On the elastic constant C11 and elastic constant C12 of crystals that contain lead

For 6 crystals that contain lead, the table gives the elastic constant C11 and elastic constant C12 as calculated with LDA in the unnamed code.

| crystal | structure | C11 (GPa) | C12 (GPa) |
|---|---|---|---|
| Ag2GePbO4 | P-3m1 | 125.2 | 60.44 |
| Mn3Ge2Pb | P6/mmm | 274.6 | 95.51 |
| HfPbO3 | cubic perovskite | 376.3 | 96.09 |
| NbPbS2 | P6_3/mmc | 168.5 | 53.22 |
| CaTi2PbO6 | P4/mmm | 371.5 | 124.25 |
| MoPb2 | P6_222 | 159.2 | 70.91 |

With 376.3 GPa, HfPbO3 has the highest elastic constant C11 of all, while the elastic constant C11 of Ag2GePbO4, 125.2 GPa, is the lowest in the table. The elastic constant C12 and the elastic constant C11 mostly rise together: crystals with a higher elastic constant C12 usually show a higher elastic constant C11. Ag2GePbO4 and NbPbS2 depart from this pattern. The elastic constant C12 is higher for Ag2GePbO4 (60.44 GPa) than for NbPbS2 (53.22 GPa), yet the elastic constant C11 of Ag2GePbO4, at 125.2 GPa, is lower than the 168.5 GPa found for NbPbS2. A nearly equal elastic constant C12, 95.51 GPa for Mn3Ge2Pb and 96.09 GPa for HfPbO3, does not mean a similar elastic constant C11. The values are 274.6 GPa and 376.3 GPa.